This memo covers 8 crystals of space group Pm that contain germanium. Their volume per atom, lattice parameter b, formation energy and density were calculated with CP2K using optB88-vdW, and the results are tabulated below.

```
crystal,volume per atom (Å³),b (Å),formation energy (eV/atom),density (g/cm³)
ZrSi5Ge4C2,17.56,3.123,0.1472,4.31
ZrSiGe3SnN8,13.79,3.209,-0.3936,4.89
HfSiGe3SnN8,13.64,3.204,-0.4402,5.70
Zr3TaSi2Ge2,17.93,3.856,-0.5850,7.59
NbWSi3Ge,14.95,3.305,-0.1393,8.03
Hf5GeN8,15.23,3.496,-1.6008,8.39
TiPtSiGe,16.50,3.682,-0.4751,8.64
Ta2W2Si5Ge3,15.16,4.708,-0.0314,9.93
```

- The largest lattice parameter b belongs to Ta2W2Si5Ge3 (4.708 Å) and the smallest to ZrSi5Ge4C2 (3.123 Å).
- A larger lattice parameter b tends to go with a higher density, although not in every case.
- Compare Zr3TaSi2Ge2 with Hf5GeN8: lattice parameter b 3.856 Å against 3.496 Å, density 7.59 g/cm³ against 8.39 g/cm³. Here the larger lattice parameter b comes with a lower density, contrary to the tendency.